## Crystals that contain barium: effective electron mass and minimum direct gap

The table lists the effective electron mass and minimum direct gap of 11 crystals that contain barium. All values were calculated with PBE in CP2K 2026.2. The crystal structures were relaxed beforehand with PBEsol.

| crystal | structure | electron mass (mₑ) | minimum direct gap (eV) |
|---|---|---|---|
| BaSrI2F2 | P2_1/m | 0.4 | 4.142 |
| Ba3Zr2HfO9 | Cmmm | 0.5 | 3.539 |
| Ba3CaNb2O9 | P6_3/mmc | 1.0 | 3.230 |
| BaGa2O4 | Cc | 0.4 | 3.079 |
| Ba6TiSiO10 | I-42m | 1.7 | 2.929 |
| Ba3Zr2SnO9 | P4/mmm | 0.4 | 2.875 |
| Ba2ZrTiO6 | Pmm2 | 0.7 | 2.741 |
| Ba3HfTi2O9 | Cm | 0.7 | 2.398 |
| Ba3ZrTi2O9 | P4mm | 0.6 | 2.050 |
| BaTiO3 | cubic perovskite | 0.6 | 1.888 |
| Ba3ZrSn2O9 | P4/mmm | 0.2 | 1.681 |

The effective electron mass ranges from 0.2 mₑ for Ba3ZrSn2O9 to 1.7 mₑ for Ba6TiSiO10. Is the minimum direct gap related to the effective electron mass here? The table shows no clear link. These calculations do not show whether all of these crystals can be made. Some exist only on paper.